## Table of crystals of four elements with longitudinal speed of sound, transverse speed of sound, Poisson's ratio and effective hole mass

The table holds 9 crystals of four elements. It lists their longitudinal speed of sound, transverse speed of sound, Poisson's ratio and effective hole mass. The unnamed code was used to compute these with PBEsol. Some of these crystals exist only on paper. Whether all of them can be made is not shown by such calculations.

| crystal | longitudinal speed of sound (km/s) | transverse speed of sound (km/s) | Poisson's ratio | hole mass (mₑ) |
|---|---|---|---|---|
| Al3GaInN5 (R3m) | 8.0 | 4.4 | 0.28 | 0.65 |
| YSc2In2N5 (R3m) | 7.2 | 4.1 | 0.26 | 0.41 |
| Ti3SnPb2O9 (P-3m1) | 6.5 | 3.6 | 0.28 | 0.40 |
| CaInAsO (P6_3mc) | 4.5 | 2.5 | 0.28 | 0.20 |
| BaCa3Sb2O (I4mm) | 4.1 | 2.4 | 0.24 | 0.21 |
| Mg2Be2TeSe3 (R3m) | 4.6 | 2.4 | 0.32 | 0.42 |
| La2SnPbO6 (R-3) | 4.5 | 2.4 | 0.31 | 1.77 |
| Zn2Cd4Te3S3 (C2) | 3.8 | 1.8 | 0.34 | 0.18 |
| MgCdHg3S5 (Imm2) | 3.7 | 1.7 | 0.37 | 0.15 |

The largest effective hole mass belongs to La2SnPbO6, with 1.77 mₑ. The smallest belongs to MgCdHg3S5, with 0.15 mₑ. Crystals with a higher longitudinal speed of sound mostly have a larger effective hole mass as well. This is a tendency, not a strict rule. YSc2In2N5 and La2SnPbO6 go against this tendency. YSc2In2N5 has the higher longitudinal speed of sound, 7.2 km/s against 4.5 km/s. Yet its effective hole mass is smaller, 0.41 mₑ against 1.77 mₑ.